**A survey of density of states near the Fermi level, distance to the site's neighbours and change in volume per atom in molybdenum-doped crystals**

For 6 molybdenum-doped crystals, the density of states near the Fermi level, distance to the site's neighbours and change in volume per atom were calculated with r2SCAN+SOC, using the unnamed plane-wave code. The results are collected in the table that follows.

```
crystal   crystal structure                      defect  DOS within 0.4 eV of the Fermi level (states/eV per atom)  mean distance to neighbours (Å)  change in volume (%)
Ta4NbN5               P-6m2  Mo-doped, cell of 40 atoms                                                      0.067                            2.218                -0.404
Zr2NbC2N              P-3m1  Mo-doped, cell of 24 atoms                                                      0.237                            2.273                -0.717
HfB2                 P6/mmm  Mo-doped, cell of 24 atoms                                                      0.155                            2.482                -1.608
TaBe2           cubic Laves  Mo-doped, cell of 24 atoms                                                      0.534                            2.697                -1.092
NbIr                 P4/mmm  Mo-doped, cell of 32 atoms                                                      0.762                            2.769                -0.344
TaAl3                I4/mmm  Mo-doped, cell of 36 atoms                                                      0.181                            2.801                -0.581
```

The change in volume per atom does not appear to follow the density of states near the Fermi level in any recognisable way here. Of all the entries, Mo-doped NbIr shows the largest change in volume per atom and Mo-doped HfB2 the smallest: -0.344 % against -1.608 %. Those 3 crystals that contain niobium average -0.488 % in change in volume per atom, while the remaining ones average -1.094 %.